# Crystals that contain lithium: volume per atom and shear modulus

The following volume per atom and shear modulus values were obtained from UPET calculations with PET-OMat-S. The set comprised 14 crystals that contain lithium.

```
crystal,volume per atom (Å³),shear modulus (GPa)
NaLi7 (Im-3m),22.104,4
Li2MnAlO4 (Pmn2_1),10.764,42
Li2AgSb (Cmcm),20.765,16
Li2Al (Cmcm),16.310,26
NaLi3Cl4 (Pm-3m),18.802,19
LiMgPdSn (P-42m),17.476,30
Li2ScTaRh4 (R-3m),14.623,52
LiMgCdPd (F-43m),17.331,21
LiLu4ScS8 (F-43m),23.808,19
LiAuI2 (R3m),33.985,6
LiIn3Pt2 (R3m),21.851,15
LiCl (wurtzite),20.892,9
Li3GdAg4 (Im-3m),19.594,15
Li2VGaO4 (C2/m),9.364,65
```

Of all entries, Li2VGaO4 had the highest shear modulus (65 GPa) and NaLi7 the lowest (4 GPa). A higher shear modulus mostly went together with a smaller volume per atom. The trend did not hold for LiLu4ScS8 compared with LiCl. Although LiLu4ScS8 had the higher shear modulus (19 GPa versus 9 GPa), its volume per atom (23.808 Å³) was larger than that of LiCl (20.892 Å³).